Point defects in crystals that contain iron: maximum shift of a host atom, density of states near the Fermi level and maximum atomic spin moment

We calculated the maximum shift of a host atom, density of states near the Fermi level and maximum atomic spin moment of 10 point defects in crystals that contain iron. The method was PBEsol, and the program was the unnamed code.

| crystal | crystal structure | defect | max. shift of a host atom (Å) | DOS within 0.4 eV of the Fermi level (states/eV per atom) | max. spin moment of an atom (μB) |
|---|---|---|---|---|---|
| ZrHfFe4 | P-6m2 | Zr vacancy, cell of 35 atoms | 0.358 | 1.0 | 1.74 |
| Li2FeCl4 | Cmmm | Fe-on-Li antisite, cell of 28 atoms | 0.196 | 0.4 | 3.32 |
| Fe2O3 | R-3c | Fe vacancy, cell of 39 atoms | 0.159 | 0.7 | 1.14 |
| FeNi4Pd2Pt | Pmm2 | Fe vacancy, −0.5% biaxial strain in the (010) plane, cell of 31 atoms | 0.116 | 1.2 | 2.88 |
| Mn2Fe2Co | I4mm | Mn vacancy (next to 4 Co and 4 Fe), cell of 24 atoms | 0.044 | 1.2 | 2.40 |
| FeCo | P2_1/m | Co-on-Fe antisite, cell of 32 atoms | 0.026 | 1.0 | 2.58 |
| FeCo2NiB2 | Cm | Co-on-Ni antisite, cell of 36 atoms | 0.023 | 1.0 | 1.86 |
| FeNi | P4/mmm | Ni-on-Fe antisite, cell of 32 atoms | 0.022 | 0.8 | 2.64 |
| Fe2Ni | Immm | Fe-on-Ni antisite, cell of 27 atoms | 0.021 | 1.1 | 2.56 |
| FeCoB | Ima2 | Co-on-Fe antisite, +1.5% biaxial strain in the (001) plane, cell of 24 atoms | 0.018 | 0.9 | 1.96 |

The data give no sign of a systematic connection between density of states near the Fermi level and maximum shift of a host atom. The mean maximum shift of a host atom is 0.028 Å for the 4 crystals that contain cobalt. It is 0.145 Å for all other crystals listed.